### Table of minimum direct gaps: crystals of space group Pm

Using GPAW 26.7.0 at the HSE06@PBE level, I obtained the minimum direct gaps of 12 crystals of space group Pm, as listed below. Before these calculations, I relaxed the crystal structures with PBE+D3(BJ). I obtained the mean atomic mass from the formula of each crystal, not from the calculations.

| crystal | minimum direct gap (eV) | mean atomic mass (u) |
|---|---|---|
| Sb3AsTe4Se2 | 0.45 | 110.9 |
| BiSb3Te2Se4 | 0.61 | 114.5 |
| InBi2SbTe4S2 | 0.85 | 122.9 |
| ZrHfSe3S3 | 1.06 | 75.4 |
| NbAlAs2Br2 | 1.15 | 71.6 |
| In8Se5S3 | 1.18 | 88.1 |
| Ga4Te2SeS | 1.18 | 80.6 |
| ZrHfSeS5 | 1.64 | 63.6 |
| W4SeS7 | 1.85 | 86.6 |
| Ga8Se5S3 | 1.87 | 65.6 |
| Al8Se5S3 | 1.89 | 44.2 |
| MgSn5O6 | 2.49 | 59.5 |

The mean atomic mass and the minimum direct gap tend to move in opposite directions: where the mean atomic mass is higher, the minimum direct gap is mostly smaller. I note an exception in W4SeS7 and NbAlAs2Br2: W4SeS7 has the higher mean atomic mass (86.6 u, against 71.6 u for NbAlAs2Br2), while its minimum direct gap of 1.85 eV is larger than the 1.15 eV of NbAlAs2Br2. Comparing In8Se5S3 with ZrHfSe3S3 gives another exception: although In8Se5S3 has the higher mean atomic mass, 88.1 u against 75.4 u, its minimum direct gap (1.18 eV) is larger than that of ZrHfSe3S3 (1.06 eV).